## Table of formation energy and Fermi velocity for crystals that contain mercury

Here we list 11 crystals that contain mercury together with their formation energy and Fermi velocity. The values are results of PBE+D3(BJ) calculations that we run in CP2K. The formula gives the mean atomic mass, so no calculation enters it.

```
crystal  structure  mean atomic mass (u)  formation energy (eV/atom)  mean Fermi velocity (×10⁵ m/s)
HgBiO2        R-3m                 110.4                       -0.60                             3.2
Hg2AsBr       R-3m                 139.0                       -0.11                             6.5
Hg2AsBr       P3m1                 139.0                       -0.10                             6.5
HgCdTe2      P-6m2                 142.1                       -0.08                             3.5
Hg2AsI        P3m1                 150.8                       -0.08                             6.4
Hg2PBr        R-3m                 128.0                       -0.05                             6.4
InHg2       I4/mmm                 172.0                       -0.02                            12.5
Ag2HgSn      F-43m                 133.8                        0.13                            10.2
Ag2HgGe      F-43m                 122.2                        0.20                             8.6
Ag2HgBi      F-43m                 156.3                        0.22                             8.1
Ag2HgSi      F-43m                 111.1                        0.33                             7.5
```

As a rule, where the Fermi velocity is higher, the formation energy is higher too. Compare InHg2 with Ag2HgSi: InHg2 has the higher Fermi velocity, 12.5 ×10⁵ m/s against 7.5 ×10⁵ m/s, while its formation energy of -0.02 eV/atom is lower than the 0.33 eV/atom of Ag2HgSi.

A further case is Hg2AsBr (R-3m), which has a higher Fermi velocity than HgCdTe2 (6.5 ×10⁵ m/s and 3.5 ×10⁵ m/s) but a formation energy that is lower than the one for HgCdTe2 (-0.11 eV/atom versus -0.08 eV/atom). Going down a group in the series Ag2HgSi 7.5 ×10⁵ m/s, Ag2HgGe 8.6 ×10⁵ m/s, Ag2HgSn 10.2 ×10⁵ m/s, the Fermi velocity increases at every step. Of all crystals in the table, InHg2 has the highest Fermi velocity (12.5 ×10⁵ m/s) and HgBiO2 the lowest (3.2 ×10⁵ m/s).